Calculated values of band gaps are given for 12 crystals that contain oxygen. The calculations used PBE0@PBE in GPAW. The geometries used were relaxed with PBE in advance. The mean atomic mass is not a calculated result but follows from the formula.

```
crystal     structure  mean atomic mass (u)  band gap (eV)
HfSiGe2O8        Pmmm                 39.99           4.00
Hf2SiSnO8        Immm                 52.65           4.51
Zr3GeO8          Amm2                 39.52           4.82
Ta2AgHO6           R3                 56.68           4.98
LaNbSi2O8       I-4m2                 34.66           4.98
BaZr2PbO6      P4/mmm                 62.30           5.34
KHf2BiO6         Pmm2                 70.11           5.43
Sr3LiNbO6        R-3c                 41.70           5.96
Ba2CaHf3O9     P4/mmm                 66.28           6.06
Zr3HfO8         I-42m                 48.35           6.87
SiO2         P4_12_12                 20.03           8.10
SiCO4           F-43m                 17.35           8.35
```

Values of band gap range from 4.00 eV for HfSiGe2O8 to 8.35 eV for SiCO4. The data show no evident relation between the band gap and the mean atomic mass.